### Calculated substitution energy and density of states near the Fermi level of point defects in crystals that contain silicon

This table contains calculated values of substitution energy and density of states near the Fermi level for 12 point defects in crystals that contain silicon. All calculations were done in GPAW 26.7.0 using PBE.

\begin{tabular}{lrrrr}
\hline
crystal & crystal structure & defect & substitution energy (eV) & DOS within 0.4 eV of the Fermi level (states/eV per atom) \\
\hline
SiGe4C5 & Cm & Bi-doped, cell of 30 atoms & 2.751 & 0.11 \\
Si5Ge2SnC4 & P3m1 & As-doped, cell of 36 atoms & 0.187 & 0.18 \\
CoNi2RuSi8 & Cmmm & Cu-doped, cell of 24 atoms & 1.403 & 0.25 \\
Zr3Cu4Si2 & P-62m & Al-doped, cell of 27 atoms & 1.103 & 0.43 \\
Si5Ge3C2 & R3m & Sb-doped, cell of 30 atoms & 1.274 & 0.18 \\
Si4Ge2SnC3 & R3m & P-doped, cell of 30 atoms & -0.830 & 0.18 \\
WSiGe & Pmmn & Re-doped, cell of 24 atoms & 0.139 & 0.22 \\
TiNbSi2 & Immm & Hf-doped, cell of 32 atoms & 0.075 & 0.54 \\
TiSi2 & Fddd & Hf-doped, cell of 36 atoms & 0.344 & 0.36 \\
SiGe2Sn & R3m & Al-doped, cell of 28 atoms & -0.220 & 0.13 \\
WSiC2 & P3m1 & Ga-doped, cell of 32 atoms & 1.527 & 0.35 \\
SrAl2Si2 & P-3m1 & Ba-doped, cell of 30 atoms & 0.174 & 0.15 \\
\hline
\end{tabular}

The substitution energy ranges from −0.830 eV for P-doped Si4Ge2SnC3 to 2.751 eV for Bi-doped SiGe4C5. Comparing the density of states near the Fermi level with the substitution energy for these crystals gives no clear relation. Separating the 3 crystals that contain tin from the others gives mean substitution energies of −0.288 eV and 0.977 eV, respectively. All defects are taken as neutral. Their energies refer to atoms exchanged with the pure elements.